The table below lists surface energy and work function for 11 films that contain tellurium, all calculated with PBE in VASP 6.6.1.

<table>
<tr><th>crystal</th><th>crystal structure</th><th>film</th><th>surface energy (J/m²)</th><th>work function (eV)</th></tr>
<tr><td>Rb2NiTe2(010)</td><td>Immm</td><td>16.3 Å</td><td>0.32</td><td>3.6</td></tr>
<tr><td>Ru2Sb2TeS(001)</td><td>P2_1</td><td>12.0 Å</td><td>1.41</td><td>4.0</td></tr>
<tr><td>Ag2Te(001)</td><td>P2_1/c</td><td>3.9 Å</td><td>0.19</td><td>4.1</td></tr>
<tr><td>Ga2In3Te3Se2(100)</td><td>C2/m</td><td>9.5 Å</td><td>0.20</td><td>4.3</td></tr>
<tr><td>Ni3Te2(100)</td><td>P2_1/m</td><td>12.2 Å</td><td>0.24</td><td>4.3</td></tr>
<tr><td>CrTe(10-10)</td><td>NiAs type</td><td>7.1 Å</td><td>0.39</td><td>4.5</td></tr>
<tr><td>MnTe(10-10)</td><td>NiAs type</td><td>7.3 Å</td><td>0.39</td><td>4.6</td></tr>
<tr><td>AgTe2Se(100)</td><td>I4/mmm</td><td>8.8 Å</td><td>0.21</td><td>4.6</td></tr>
<tr><td>GaCuTe2(11-20)</td><td>R-3m</td><td>6.0 Å</td><td>0.38</td><td>4.7</td></tr>
<tr><td>Au2Ge2Te5(11-20)</td><td>P-3m1</td><td>8.4 Å</td><td>0.24</td><td>4.7</td></tr>
<tr><td>CrAgTe2(11-20)</td><td>R3m</td><td>4.1 Å</td><td>0.27</td><td>4.8</td></tr>
</table>

The largest work function in the table belongs to CrAgTe2(11-20) (4.8 eV), the smallest to Rb2NiTe2(010) (3.6 eV). For these crystals, the surface energy does not follow the work function in any consistent way.